## The change in volume per atom, distance to the site's neighbours and density of states near the Fermi level of point defects in crystals that contain silicon

The values in the table below are the change in volume per atom, distance to the site's neighbours and density of states near the Fermi level of 11 point defects in crystals that contain silicon, calculated with r2SCAN using the unnamed plane-wave code.

| crystal | crystal structure | defect | change in volume (%) | mean distance to neighbours (Å) | DOS within 0.4 eV of the Fermi level (states/eV per atom) |
|---|---|---|---|---|---|
| Ti4Si5Ge3 | C2 | 6.67% Sb | 1.962 | 2.7965 | 0.326 |
| TiSi | Cmmm | Ta-doped, cell of 32 atoms | 0.615 | 2.7678 | 0.544 |
| HfTiSi2 | Pmn2_1 | 12.5% Zr | 0.302 | 2.7503 | 0.321 |
| ZrTi3Si4 | Pm | Ag-doped, cell of 32 atoms | 0.999 | 2.7101 | 0.418 |
| Cr3Si | Pm-3n | Sb-doped, cell of 32 atoms | 2.993 | 2.6953 | 0.702 |
| Nb5Si3 | P6_3/mcm | 5% Hf | 0.615 | 2.6911 | 0.683 |
| NiPt3Si4 | P2_1/m | 6.25% Cu | -0.611 | 2.5863 | 0.230 |
| Ni2SiGe | P2_1/m | 25% Co | -1.147 | 2.5096 | 0.295 |
| NiPdSi2 | Pmn2_1 | Fe-doped, cell of 32 atoms | -1.726 | 2.4928 | 0.271 |
| CoPdIr2Si8 | Cmmm | Fe-doped, cell of 24 atoms | -2.519 | 2.3163 | 0.313 |
| Si6GeC5 | Cm | 8.33% Ga | 0.513 | 1.9754 | 0.040 |

The change in volume per atom and the density of states near the Fermi level broadly go together here, so that a larger change in volume per atom usually comes with a higher density of states near the Fermi level. Not every pair fits, though. Si6GeC5 with 8.33% Ga has a change in volume per atom of 0.513 % and Fe-doped CoPdIr2Si8 one of -2.519 %, so Si6GeC5 with 8.33% Ga is the one with the larger change in volume per atom, and still its density of states near the Fermi level of 0.040 states/eV per atom is lower than the 0.313 states/eV per atom of Fe-doped CoPdIr2Si8.

Ti4Si5Ge3 with 6.67% Sb is likewise out of line when set next to Nb5Si3 with 5% Hf. It has the larger change in volume per atom of the two (1.962 %, against 0.615 % for Nb5Si3 with 5% Hf), while its density of states near the Fermi level of 0.326 states/eV per atom is lower than the 0.683 states/eV per atom found for Nb5Si3 with 5% Hf. Of all the crystals in the table, Sb-doped Cr3Si has the highest density of states near the Fermi level, at 0.702 states/eV per atom, while Si6GeC5 with 8.33% Ga has the lowest, at 0.040 states/eV per atom. The 3 crystals that contain germanium have a mean density of states near the Fermi level of 0.220 states/eV per atom, while the others average 0.435 states/eV per atom.